## Calculated maximum atomic spin moments of crystals that contain chlorine

Calculated values of maximum atomic spin moments for 15 crystals that contain chlorine follow. Method: HSE06. Program: VASP. All structures had been relaxed with PBE prior to the calculations. The mean atomic mass is not a calculated result. It follows from the formula.

```
crystal	mean atomic mass (u)	max. spin moment of an atom (μB)
MnH4Cl2O2 (C2/m)	18.0	4.604
K3Mn2Cl7 (I4/mmm)	39.6	4.576
MnNiCl4 (Cmmm)	42.6	4.528
Mn2BiCl (P-6m2)	88.6	4.383
NdClO (Cmme)	65.2	2.831
NaZr2CoCl11 (C2/m)	43.6	2.717
K3Co2Cl7 (I4/mmm)	40.3	2.715
K2ReI3Cl3 (Fmm2)	83.5	2.671
K2ReICl5 (I4mm)	63.2	2.647
Cs2ReCl6 (Fm-3m)	73.9	2.626
PrClO (P4/nmm)	64.1	1.898
Cs2MoCl6 (Fm-3m)	63.8	1.805
Na2Ti3Cl8 (R-3m)	36.4	1.708
K2OsBrCl5 (I4mm)	58.4	1.577
CeClO (P4/nmm)	63.9	0.979
```

Of all entries, MnH4Cl2O2 shows the largest maximum atomic spin moment (4.604 μB) and CeClO the smallest maximum atomic spin moment (0.979 μB). No clear relation between the mean atomic mass and the maximum atomic spin moment is seen in this table. K3Mn2Cl7 (39.6 u) and K3Co2Cl7 (40.3 u) match in mean atomic mass. Their maximum atomic spin moment differs: 4.576 μB for K3Mn2Cl7, 2.715 μB for K3Co2Cl7. Calculations of this kind say nothing about synthesis. Some of the crystals listed exist only on paper.